Point defects in crystals that contain oxygen, distance to the site's neighbours and change in volume per atom

The table below gives distance to the site's neighbours and change in volume per atom for 12 point defects in crystals that contain oxygen, all calculated with SG4 using VASP.

```
crystal   crystal structure                      defect  mean distance to neighbours (Å)  change in volume (%)
Ca3SnO                Pm-3m  Ge-doped, cell of 40 atoms                            3.346                -0.812
SrO               rock salt  Se-doped, cell of 32 atoms                            2.811                 4.897
Ba2In2O5               Ima2  Se-doped, cell of 36 atoms                            2.520                 4.205
CdO               rock salt   S-doped, cell of 32 atoms                            2.519                 3.009
LiNbO3                  R3c   H-doped, cell of 70 atoms                            2.344                 0.206
ZrO2                 P2_1/c  Ce-doped, cell of 24 atoms                            2.262                 2.814
MgAl2O4                Cmcm                     4.17% S                            2.188                 4.364
Ta2O5                  Cmmm                    8.33% Bi                            2.075                 1.304
ZnO             zinc blende                     6.25% H                            2.002                 0.183
SrSiO3     cubic perovskite  Sn-doped, cell of 40 atoms                            1.998                 4.533
Ca2SiO4              I4/mmm  Ga-doped, cell of 35 atoms                            1.932                 3.103
ZrGeO4               I4_1/a  Si-doped, cell of 24 atoms                            1.672                -1.436
```

Distance to the site's neighbours ranges from 1.672 Å for Si-doped ZrGeO4 up to 3.346 Å for Ge-doped Ca3SnO. I see no clear relation between distance to the site's neighbours and change in volume per atom in this table. With almost equal distances to the site's neighbours, 2.002 Å for ZnO with 6.25% H and 1.998 Å for Sn-doped SrSiO3, the two still differ clearly in change in volume per atom: 0.183 % against 4.533 %.